The table lists band gaps for 10 crystals of two elements, calculated with PBE in SIESTA. Structures were relaxed beforehand with LDA. The mean atomic mass is not a calculated result. It follows from the formula.

```
crystal    structure  mean atomic mass (u)  band gap (eV)
HfC        rock salt                 95.25          0.000
MoC         P6_3/mmc                 53.98          0.000
Fe3C            Pnma                 44.89          0.000
Ge3C             R3m                 57.48          0.000
V3Pt           Pm-3n                 86.98          0.000
SiGe        wurtzite                 50.36          0.490
InP         wurtzite                 72.90          1.002
SiC      zinc blende                 20.05          1.347
SiC           P6_3mc                 20.05          2.229
SiC         wurtzite                 20.05          2.249
```

Of the entries, 4 contain silicon. Their band gap averages 1.579 eV, that of the others 0.167 eV. Where the band gap is larger, the mean atomic mass is lower in most cases. InP and Fe3C run against this: InP has the larger band gap (1.002 eV against 0.000 eV), yet its mean atomic mass is higher, 72.90 u against 44.89 u.